# On the outward shift of the neighbours and maximum shift of a host atom of point defects in crystals that contain oxygen

For 8 point defects in crystals that contain oxygen, the outward shift of the neighbours and maximum shift of a host atom were calculated with MACE-MPA-0 in MACE 0.3.16, and the results are collected in the following table.

| crystal | crystal structure | defect | mean outward shift of neighbours (Å) | max. shift of a host atom (Å) |
|---|---|---|---|---|
| Zr3HfO8 | P-4m2 | Zr-on-Hf antisite, cell of 48 atoms | 0.03 | 0.034 |
| VAlAg2O4 | P-3m1 | Ag vacancy, cell of 31 atoms | 0.06 | 0.109 |
| LiInO | P4/mmm | In-on-Li antisite, cell of 24 atoms | 0.03 | 0.122 |
| Mg2Zr3O8 | P6_3mc | Mg-on-Zr antisite, cell of 26 atoms | 0.03 | 0.138 |
| BaSrTi2O6 | P4/mmm | O vacancy (site 1 of 3), cell of 29 atoms | 0.17 | 0.171 |
| AlGaIn2O6 | R3 | In-on-Al antisite, cell of 40 atoms | 0.18 | 0.221 |
| Si3Bi4O12 | I-43d | Bi vacancy, cell of 37 atoms | 0.29 | 0.390 |
| K2MoO4 | spinel | Mo vacancy, cell of 27 atoms | −0.52 | 0.524 |

The maximum shift of a host atom ranges from 0.034 Å for the Zr-on-Hf antisite in Zr3HfO8 to 0.524 Å for the Mo vacancy in K2MoO4. The values of the outward shift of the neighbours are scattered without apparent order when they are set against the maximum shift of a host atom.